**A worked example: Poisson's ratio and Debye temperature in crystals of space group R3m**

Here we look at 8 crystals of space group R3m. For each one, the Poisson's ratio and Debye temperature were computed with PET-OMat-S, using UPET 0.3.1, and the results are collected in the table.

```
crystal    Poisson's ratio  elastic Debye temperature (K)
Ge4SnTe4S            0.254                            192
AlGa6P4N3            0.251                            462
HgCdTe2              0.322                            145
Nb3Mn3Al2            0.312                            388
YSc2Al2N5            0.251                            755
TiMoHN               0.293                            646
In4CdP4S             0.290                            275
MgCuSe2              0.409                            180
```

Compare Ge4SnTe4S and AlGa6P4N3. Their Poisson's ratio is almost identical (0.254 and 0.251), while their Debye temperature differs clearly (192 K and 462 K). There is a tendency here, though not a strict law. A higher Poisson's ratio generally goes with a lower Debye temperature.

The trend breaks for Nb3Mn3Al2 and Ge4SnTe4S: Nb3Mn3Al2 has a higher Poisson's ratio (0.312, against 0.254 for Ge4SnTe4S), but the Debye temperature of Nb3Mn3Al2 is higher, at 388 K against 192 K. If we take only the crystals that contain nitrogen, there are 3 of them, and their mean Poisson's ratio is 0.265. The remaining ones come to 0.317.